### Crystals that contain lanthanum: band gaps

Calculations with HSEsol in VASP were carried out for 8 crystals that contain lanthanum. The table gives the resulting band gaps. Structural relaxation was carried out separately, with PBE, before the present calculations. The mean atomic mass listed in the table is not a calculated result. It follows directly from the chemical formula.

| crystal | structure | mean atomic mass (u) | band gap (eV) |
|---|---|---|---|
| LaAl2BiO6 | I-42m | 49.8 | 3.61 |
| LaAlO3 | I4/mcm | 42.8 | 4.87 |
| KLaTaBiO6 | P4mm | 66.4 | 2.80 |
| LaAlO3 | R-3c | 42.8 | 5.47 |
| LaTaPb2O6 | R3 | 83.0 | 3.33 |
| RbKLa2Se4 | C2/m | 89.8 | 3.01 |
| La2HfPbO6 | R-3 | 76.0 | 3.55 |
| La2Ti2O7 | Cmc2_1 | 44.1 | 4.49 |

There is a general tendency for the mean atomic mass to be lower in crystals whose band gap is larger. Comparing LaTaPb2O6 with KLaTaBiO6 gives a counterexample. The band gap is larger for LaTaPb2O6 (3.33 eV against 2.80 eV), while the mean atomic mass is higher (83.0 u against 66.4 u). The largest band gap in the table belongs to LaAlO3 (R-3c), at 5.47 eV. The smallest belongs to KLaTaBiO6, at 2.80 eV. A similar band gap does not imply a similar mean atomic mass: LaAl2BiO6 (3.61 eV) and La2HfPbO6 (3.55 eV) have values of the mean atomic mass of 49.8 u and 76.0 u.